Table of band gap and lattice parameter a for crystals of space group P-43m that contain arsenic

This entry collects 14 crystals of space group P-43m that contain arsenic. For each one I list the band gap and lattice parameter a, calculated in GPAW at the PBEsol level. Band gaps from PBEsol are usually smaller than measured ones.

```
crystal	band gap (eV)	a (Å)
In4Sb3As	0.00	6.394
Mg3SbAsP4	0.00	5.982
Mg3Cu3As4	0.00	5.812
Ga4Sb3As	0.00	6.010
In4AsN3	0.00	5.252
In4As3N	0.00	5.799
AlIn3As4	0.22	5.973
Si3As4	0.22	5.294
Al3BAs4	0.53	5.466
Li4Mg4BiAs3	0.59	6.312
Ga4As3P	0.68	5.637
Al4Sb3As	0.75	6.035
Li4Zn4As3P	0.87	5.837
Zr4Co4Sb3As	1.07	5.960
```

I get the smallest lattice parameter a for In4AsN3 (5.252 Å) and the largest lattice parameter a for In4Sb3As (6.394 Å). I checked whether the lattice parameter a tracks the band gap, and in this set it does not in any clear way. The 5 crystals that contain antimony have a mean lattice parameter a of 6.076 Å, the others one of 5.709 Å. In Al4Sb3As 6.035 Å, Ga4Sb3As 6.010 Å, In4Sb3As 6.394 Å, where only one element changes down a group, the lattice parameter a does not move in one direction.